The table below lists the surface energy, density of states near the Fermi level and mean nearest-neighbour distance of 9 films with (11-20) faces, all calculated with PBEsol in GPAW.

| crystal | crystal structure | film | surface energy (J/m²) | DOS within 0.2 eV of the Fermi level (states/eV per atom) | mean nearest-neighbour distance (Å) |
|---|---|---|---|---|---|
| Li4AlCu2Ag(11-20) | R-3m | 4.2 Å | 0.6 | 0.4 | 2.52 |
| AuSn(11-20) | NiAs type | 4.3 Å | 0.7 | 0.4 | 2.73 |
| GaCu2Bi(11-20) | P-6m2 | 6.1 Å | 0.9 | 0.6 | 2.52 |
| CoAg(11-20) | R-3m | 8.0 Å | 1.4 | 1.1 | 2.48 |
| HfNiSi4(11-20) | R-3m | 7.3 Å | 1.6 | 0.4 | 2.34 |
| AlNi(11-20) | R-3m | 4.1 Å | 2.0 | 0.9 | 2.44 |
| WSiC2(11-20) | P3m1 | 7.7 Å | 2.2 | 0.3 | 1.89 |
| ScB2(11-20) | P6/mmm | 6.3 Å | 3.3 | 0.6 | 1.94 |
| VReB4(11-20) | P-6m2 | 5.7 Å | 3.7 | 0.6 | 1.83 |

- The surface energy and the mean nearest-neighbour distance broadly move in opposite directions: the crystals with a higher surface energy are, for the most part, those with a smaller mean nearest-neighbour distance.
- Compare AuSn(11-20) with Li4AlCu2Ag(11-20): AuSn(11-20) has the higher surface energy, 0.7 J/m² as against 0.6 J/m², and yet its mean nearest-neighbour distance (2.73 Å) is larger than that of Li4AlCu2Ag(11-20) (2.52 Å).
- Looking down the mean nearest-neighbour distance column, the values run from 1.83 Å for VReB4(11-20) up to 2.73 Å for AuSn(11-20).